This entry collects formation energies for 12 crystals of space group I-42m that contain phosphorus. The values come from PBEsol calculations carried out in ABINIT 10.8.3. No calculation is needed for the mean atomic mass, which is determined by the formula.

\begin{tabular}{lrr}
\hline
crystal & mean atomic mass (u) & formation energy (eV/atom) \\
\hline
Ga4Bi2SbP & 106 & -0.06 \\
Al4Bi2SbP & 85 & -0.08 \\
Cu2AgPSe4 & 73 & -0.12 \\
Ga4SbAs2P & 73 & -0.27 \\
TlAg2PS4 & 72 & -0.27 \\
Ga3SbP4 & 57 & -0.08 \\
Ga3InP4 & 56 & -0.35 \\
KAg2PS4 & 52 & -0.50 \\
AlGa2InP4 & 51 & -0.39 \\
NaAg2PS4 & 50 & -0.44 \\
LiAg2PS4 & 48 & -0.45 \\
AlGa3P4 & 45 & -0.45 \\
\hline
\end{tabular}

Ga4Bi2SbP has the highest formation energy in the table, at -0.06 eV/atom, while KAg2PS4 has the lowest, at -0.50 eV/atom. Crystals with a higher formation energy generally have a higher mean atomic mass as well, though not without exception. Compare Ga3SbP4 and Ga4SbAs2P: the formation energy is higher for Ga3SbP4 (-0.08 eV/atom as opposed to -0.27 eV/atom), yet the mean atomic mass of Ga3SbP4 is lower, at 57 u against 73 u. The formation energy shows no steady trend through LiAg2PS4 -0.45 eV/atom, NaAg2PS4 -0.44 eV/atom, KAg2PS4 -0.50 eV/atom, where a single element is exchanged for the next one down the group.